Listed here are 10 crystals of four elements together with their density, formation energy and volume per atom. The values were computed with r2SCAN+SOC in the unnamed plane-wave code. Unlike the other columns, the mean atomic mass was not calculated but derived from the formula.

```
crystal,structure,density (g/cm³),formation energy (eV/atom),volume per atom (Å³),mean atomic mass (u)
TaNb4C2N3,P-6m2,9.25,-0.93,11.10,61.86
V3Al2WC2,P3m1,7.06,-0.48,12.19,51.83
Zr4Ti4CuAg3,I4mm,6.99,-0.05,18.69,78.63
ScGeBiTe4,I-4m2,6.22,-0.45,31.92,119.57
In2AgAuS4,I-4,5.66,-0.50,24.29,82.84
Cu2ZnSnSe4,I-4,5.63,-0.47,23.11,78.38
In2CuAsSe2,I-4m2,5.63,-0.49,25.88,87.67
ZrZnSeC,P3m1,5.23,-0.09,19.64,61.90
AlGa3Sb3P,Pmm2,4.94,-0.29,26.59,79.05
Si2Ge2SnC,P3m1,4.72,0.25,19.46,55.36
```

In general, the volume per atom is larger where the mean atomic mass is higher. An exception is found in Zr4Ti4CuAg3 and ZrZnSeC: the mean atomic mass of Zr4Ti4CuAg3 is higher (78.63 u against 61.90 u), but its volume per atom of 18.69 Å³ is smaller than the 19.64 Å³ of ZrZnSeC. TaNb4C2N3 and ZrZnSeC have nearly the same mean atomic mass (61.86 u and 61.90 u) but clearly different values of volume per atom (11.10 Å³ and 19.64 Å³).